Calculated net spin moment per atom outside the frozen 4f shells and formation energy of crystals of three elements

Calculations with PBE in VASP give the net spin moment per atom outside the frozen 4f shells and formation energy of the 9 crystals of three elements listed here.

```
crystal     structure  net moment per atom, without frozen 4f (μB)  formation energy (eV/atom)
NdErFe17          R3m                                         2.05                        0.02
Ho2Fe15Pb2       R-3m                                         1.79                        0.13
DyMn16Ir12        R3m                                         1.77                       −0.02
HoCr2Fe10        Immm                                         1.32                        0.00
Sm10Zn3Cr    P6_3/mmc                                         0.12                       −0.03
Ho10Ga3Co    P6_3/mmc                                         0.00                       −0.34
TbNi2Sb2       P4/nmm                                         0.00                       −0.57
Tb5AlCo2       I4/mcm                                         0.00                       −0.02
Tb2Ni2Pd       P4/mbm                                         0.00                       −0.56
```

- The highest formation energy in the table belongs to Ho2Fe15Pb2 (0.13 eV/atom), the lowest to TbNi2Sb2 (−0.57 eV/atom).
- There is a tendency for a larger net spin moment per atom outside the frozen 4f shells to go with a higher formation energy.
- One counterexample is Sm10Zn3Cr, whose net spin moment per atom outside the frozen 4f shells of 0.12 μB is larger than that of Tb5AlCo2 (0.00 μB), although its formation energy, −0.03 eV/atom, is lower than the −0.02 eV/atom of Tb5AlCo2.
- Of the crystals listed, 3 contain terbium. Their mean formation energy is −0.38 eV/atom, while that of the others is −0.04 eV/atom.